Below are the surface energy and mean nearest-neighbour distance for 12 films with (001) faces. I computed every value with PBE in the unnamed plane-wave code.

| crystal | crystal structure | film | surface energy (J/m²) | mean nearest-neighbour distance (Å) |
|---|---|---|---|---|
| TaW2(001) | Fmmm | 20.4 Å | 3.2 | 2.7419 |
| AgP2(001) | P2_1/c | 10.9 Å | 0.9 | 2.2792 |
| PbS(001) | rock salt | 9.0 Å | 0.2 | 2.8999 |
| Ta2C(001) | Fd-3m | 8.8 Å | 2.3 | 2.1572 |
| SiO2(001) | rutile | 12.1 Å | 2.6 | 1.7329 |
| Cu2Sb(001) | P4/nmm | 6.1 Å | 0.4 | 2.6183 |
| GeO2(001) | C2/m | 12.8 Å | 0.3 | 1.8199 |
| Fe(001) | bcc | 9.9 Å | 2.6 | 2.4419 |
| Al9Ir2(001) | P2_1/c | 8.7 Å | 1.6 | 2.4993 |
| HfTiN2(001) | Pmmn | 15.8 Å | 2.3 | 2.1774 |
| Ta2NbSi2Ge4(001) | C222 | 20.0 Å | 1.7 | 2.6314 |
| YSc2N3(001) | Cmcm | 4.7 Å | 0.9 | 2.1405 |

I get the smallest mean nearest-neighbour distance for SiO2(001) (1.7329 Å) and the largest mean nearest-neighbour distance for PbS(001) (2.8999 Å). I find no clear relation between the surface energy and the mean nearest-neighbour distance in this table.